**Crystals of two elements, calculated minimum optical phonon frequency, Poisson's ratio and elastic constant C44**

The table lists the minimum optical phonon frequency, Poisson's ratio and elastic constant C44 of 8 crystals of two elements, calculated with PET-OMAD-S in UPET 0.3.1.

```
crystal     structure  min. optical phonon at Γ (cm⁻¹)  Poisson's ratio  C44 (GPa)
CdO          P4_2/mnm                             29.6             0.42      14.11
In2Rh    antifluorite                            143.3             0.38      26.34
Ta2Mo       CdI2 type                            124.7             0.36      75.81
HfAg           P4/nmm                            117.9             0.31      83.52
HfCd           P4/nmm                             74.3             0.27      61.98
Li2Te    antifluorite                            252.5             0.26      17.94
BaH2         fluorite                            570.0             0.24      22.33
BaSi2          P4_332                             58.4             0.23      38.52
```

The highest elastic constant C44 in the table belongs to HfAg, at 83.52 GPa. The lowest elastic constant C44 belongs to CdO, at 14.11 GPa. No consistent relation between the elastic constant C44 and the minimum optical phonon frequency is apparent here.